## Computed maximum zone-centre phonon frequency without LO shift, volume per atom and density across crystals that contain arsenic

We report the maximum zone-centre phonon frequency without LO shift, volume per atom and density of 8 crystals that contain arsenic, calculated at the PBEsol level with the unnamed plane-wave code.

```
crystal      structure  max. phonon at Γ, no LO shift (cm⁻¹)  volume per atom (Å³)  density (g/cm³)
AlAsN2            P3m1                                842.87                 13.58             3.97
Al2GaInBAs5        R3m                                618.14                 21.96             4.72
Al2Ga2As3P        Amm2                                408.10                 22.11             4.22
Zr4As4C         I4/mmm                                385.04                 25.73             4.85
Ta6As5P          P-62m                                360.17                 16.75            12.32
GaAlAs2         Pmc2_1                                359.35                 22.75             4.50
In4SbAsP2          R3m                                309.45                 28.27             5.27
ZnBiAsSe           R3m                                229.95                 28.68             6.20
```

Maximum zone-centre phonon frequencies without LO shift range from 229.95 cm⁻¹ for ZnBiAsSe to 842.87 cm⁻¹ for AlAsN2. In general, maximum zone-centre phonon frequency without LO shift falls as volume per atom rises in this set. Compared with Ta6As5P, Al2Ga2As3P has a larger volume per atom (22.11 Å³ versus 16.75 Å³) and yet a higher maximum zone-centre phonon frequency without LO shift (408.10 cm⁻¹ versus 360.17 cm⁻¹). Crystals that contain aluminium (4 in total) have a mean maximum zone-centre phonon frequency without LO shift of 557.12 cm⁻¹, against 321.15 cm⁻¹ for the others.